The table lists minimum optical phonon frequency, Poisson's ratio and mean nearest-neighbour distance for 10 crystals of space group Amm2 that contain arsenic, all calculated with PBEsol in VASP.

| crystal | min. optical phonon at Γ (cm⁻¹) | Poisson's ratio | mean nearest-neighbour distance (Å) |
|---|---|---|---|
| Al2In2SbAs3 | 36.5 | 0.2848 | 2.54 |
| Ga4As3P | 60.2 | 0.2427 | 2.40 |
| Al3InSb2As2 | 35.3 | 0.2791 | 2.56 |
| Al4AsP3 | 81.7 | 0.2740 | 2.38 |
| Al3BSb2As2 | 39.9 | 0.2656 | 2.37 |
| Ga4AsP3 | 65.7 | 0.2420 | 2.36 |
| K4Ag2BiAs | 51.3 | 0.2897 | 3.01 |
| Al4As3P | 70.8 | 0.2709 | 2.42 |
| In4As3P | 42.1 | 0.2982 | 2.59 |
| Al2In2BiAs3 | 22.0 | 0.2892 | 2.56 |

Range of Poisson's ratio: from 0.2420 for Ga4AsP3 up to 0.2982 for In4As3P. Crystals with a larger mean nearest-neighbour distance tend to have a higher Poisson's ratio as well, though not in every case.

Compared with Al4AsP3, Ga4As3P has a larger mean nearest-neighbour distance, 2.40 Å against 2.38 Å, and nevertheless a lower Poisson's ratio, 0.2427 against 0.2740. Those that contain indium, 4 in number, average a Poisson's ratio of 0.2878. For the other crystals the mean is 0.2641.